For 14 films with (100) faces, surface energy, minimum direct gap, ionisation energy and electron affinity were calculated with PBE using Quantum ESPRESSO. The results are given below.

```json
[
  {"crystal": "GeO2(100)", "crystal structure": "rutile", "film": "15.6 Å", "surface energy (J/m²)": 0.796, "minimum direct gap (eV)": 1.63, "ionisation energy (eV)": 8.2, "electron affinity (eV)": 6.59},
  {"crystal": "ZrO2(100)", "crystal structure": "I4_1/amd", "film": "4.0 Å", "surface energy (J/m²)": 0.746, "minimum direct gap (eV)": 4.06, "ionisation energy (eV)": 7.1, "electron affinity (eV)": 3.07},
  {"crystal": "ZrHfO4(100)", "crystal structure": "I-4m2", "film": "8.1 Å", "surface energy (J/m²)": 0.904, "minimum direct gap (eV)": 4.33, "ionisation energy (eV)": 6.7, "electron affinity (eV)": 2.73},
  {"crystal": "SrI2(100)", "crystal structure": "Pnma", "film": "6.3 Å", "surface energy (J/m²)": 0.056, "minimum direct gap (eV)": 3.99, "ionisation energy (eV)": 6.4, "electron affinity (eV)": 2.42},
  {"crystal": "CaMgH4(100)", "crystal structure": "P2_1/m", "film": "17.3 Å", "surface energy (J/m²)": 0.708, "minimum direct gap (eV)": 2.91, "ionisation energy (eV)": 5.8, "electron affinity (eV)": 3.32},
  {"crystal": "AlGa4P5(100)", "crystal structure": "I-4m2", "film": "3.9 Å", "surface energy (J/m²)": 0.603, "minimum direct gap (eV)": 2.04, "ionisation energy (eV)": 5.7, "electron affinity (eV)": 3.73},
  {"crystal": "CdHg4Se5(100)", "crystal structure": "I-4m2", "film": "6.6 Å", "surface energy (J/m²)": 0.183, "minimum direct gap (eV)": 0.68, "ionisation energy (eV)": 5.3, "electron affinity (eV)": 4.65},
  {"crystal": "MgGeN2(100)", "crystal structure": "Pna2_1", "film": "13.9 Å", "surface energy (J/m²)": 1.592, "minimum direct gap (eV)": 1.37, "ionisation energy (eV)": 4.8, "electron affinity (eV)": 3.51},
  {"crystal": "Pb5Se4S(100)", "crystal structure": "Immm", "film": "4.4 Å", "surface energy (J/m²)": 0.181, "minimum direct gap (eV)": 1.58, "ionisation energy (eV)": 4.8, "electron affinity (eV)": 3.32},
  {"crystal": "In3SbP2(100)", "crystal structure": "I-4m2", "film": "4.4 Å", "surface energy (J/m²)": 0.366, "minimum direct gap (eV)": 1.02, "ionisation energy (eV)": 4.7, "electron affinity (eV)": 3.71},
  {"crystal": "GaIn2Sb3(100)", "crystal structure": "I-4m2", "film": "6.9 Å", "surface energy (J/m²)": 0.390, "minimum direct gap (eV)": 0.36, "ionisation energy (eV)": 4.6, "electron affinity (eV)": 4.33},
  {"crystal": "Pb3SeS2(100)", "crystal structure": "C2/m", "film": "19.3 Å", "surface energy (J/m²)": 0.322, "minimum direct gap (eV)": 0.50, "ionisation energy (eV)": 4.5, "electron affinity (eV)": 4.02},
  {"crystal": "YScAlN3(100)", "crystal structure": "C2/m", "film": "9.6 Å", "surface energy (J/m²)": 1.971, "minimum direct gap (eV)": 0.82, "ionisation energy (eV)": 3.2, "electron affinity (eV)": 2.37},
  {"crystal": "K4I2O(100)", "crystal structure": "I4/mmm", "film": "5.4 Å", "surface energy (J/m²)": 0.151, "minimum direct gap (eV)": 1.36, "ionisation energy (eV)": 3.1, "electron affinity (eV)": 1.74}
]
```

Ionisation energy and minimum direct gap tend to move together here. Crystals with a higher ionisation energy mostly show a larger minimum direct gap. Compared with SrI2(100), GeO2(100) has a higher ionisation energy (8.2 eV against 6.4 eV) but a smaller minimum direct gap (1.63 eV against 3.99 eV), contrary to the tendency. A second exception is CdHg4Se5(100) against K4I2O(100): the ionisation energy of CdHg4Se5(100) is higher (5.3 eV against 3.1 eV), yet its minimum direct gap is smaller (0.68 eV against 1.36 eV). Of all entries, ZrHfO4(100) shows the largest minimum direct gap (4.33 eV) and GaIn2Sb3(100) the smallest (0.36 eV). Mean minimum direct gap: 2.84 eV for the 4 crystals that contain oxygen, 1.53 eV for the remaining ones.